**Mean nearest-neighbour distance, band gap, density and formation energy for a set of crystals of space group P1 that contain oxygen**

This table covers 14 crystals of space group P1 that contain oxygen. The mean nearest-neighbour distance, band gap, density and formation energy shown for each were calculated with PBE, with the unnamed code as the code. As usual with PBE, the calculated band gaps tend to fall below the measured values.

| crystal | mean nearest-neighbour distance (Å) | band gap (eV) | density (g/cm³) | formation energy (eV/atom) |
|---|---|---|---|---|
| Sn4S7O | 2.404 | 0.000 | 4.57 | -0.320 |
| TaAlO4 | 1.834 | 3.626 | 5.86 | -2.832 |
| SiO2 | 1.627 | 5.650 | 1.90 | -2.748 |
| YAl6InO12 | 1.837 | 3.438 | 4.17 | -2.787 |
| ZrWO5 | 1.880 | 1.956 | 5.75 | -2.618 |
| Zr3WO8 | 2.068 | 0.000 | 6.96 | -2.899 |
| ScAlGa6O12 | 1.881 | 2.505 | 5.11 | -2.133 |
| Al4Ga4SiGe3O20 | 1.787 | 3.084 | 4.09 | -2.216 |
| Hf3WO8 | 2.070 | 0.000 | 10.18 | -2.917 |
| Ti3WO8 | 1.974 | 0.000 | 6.24 | -2.658 |
| Zr3HfO8 | 2.092 | 3.700 | 6.71 | -3.431 |
| TiVP4O14 | 1.576 | 0.169 | 2.78 | -2.328 |
| V3WO8 | 1.960 | 0.000 | 6.53 | -2.168 |
| YScSiGeO7 | 1.781 | 4.520 | 4.04 | -2.868 |

There is a tendency for a higher density to come with a larger mean nearest-neighbour distance, with some exceptions. One exception is V3WO8 compared with Sn4S7O: V3WO8 has the higher density of the two (6.53 g/cm³ against 4.57 g/cm³), yet its mean nearest-neighbour distance is smaller (1.960 Å against 2.404 Å). We can follow one group of the periodic table in the series Ti3WO8 1.974 Å, Zr3WO8 2.068 Å, Hf3WO8 2.070 Å. With each step down, the mean nearest-neighbour distance rises. The mean nearest-neighbour distance is largest for Sn4S7O (2.404 Å) and smallest for TiVP4O14 (1.576 Å).